For 10 point defects in crystals that contain barium, defect formation energy and maximum gap near the Fermi level were calculated with PBE in CP2K, and the table gives the results.

<table>
<tr><th>crystal</th><th>crystal structure</th><th>defect</th><th>defect formation energy (eV)</th><th>max. gap near the Fermi level (eV)</th></tr>
<tr><td>BaZrO3</td><td>I4/mcm</td><td>Ba vacancy, cell of 29 atoms</td><td>8.5</td><td>3.1</td></tr>
<tr><td>BaZr2PbO6</td><td>Pmm2</td><td>O vacancy (2-fold site), cell of 29 atoms</td><td>5.0</td><td>1.4</td></tr>
<tr><td>Ba3CaH8</td><td>Pm-3m</td><td>Ba vacancy, cell of 47 atoms</td><td>6.0</td><td>0.7</td></tr>
<tr><td>Ba2ScTaO6</td><td>P4/mmm</td><td>Cu interstitial, cell of 31 atoms</td><td>5.0</td><td>1.3</td></tr>
<tr><td>BaCl2</td><td>Pnma</td><td>Cl vacancy (12-fold site), cell of 23 atoms</td><td>0.4</td><td>4.0</td></tr>
<tr><td>Ba4In2Te2S5</td><td>P4/mbm</td><td>S-on-Te antisite, cell of 26 atoms</td><td>-0.2</td><td>2.1</td></tr>
<tr><td>BaTiO3</td><td>P4mm</td><td>Ba vacancy, cell of 29 atoms</td><td>8.6</td><td>2.0</td></tr>
<tr><td>Ba2ZrSnO6</td><td>Fm-3m</td><td>Sn-on-Zr antisite, cell of 40 atoms</td><td>6.5</td><td>2.4</td></tr>
<tr><td>BaPt2S3</td><td>P4_12_12</td><td>Ba vacancy, cell of 23 atoms</td><td>5.3</td><td>0.9</td></tr>
<tr><td>BaTi2PbO6</td><td>Imm2</td><td>O vacancy (site 3 of 3), cell of 29 atoms</td><td>5.1</td><td>1.7</td></tr>
</table>

Maximum gap near the Fermi level and defect formation energy show no clear relation in this table. Mean defect formation energy: 6.5 eV for the 6 crystals that contain oxygen, 2.9 eV for the others. Of all entries, the Ba vacancy in BaTiO3 has the highest defect formation energy (8.6 eV) and the S-on-Te antisite in Ba4In2Te2S5 the lowest (-0.2 eV).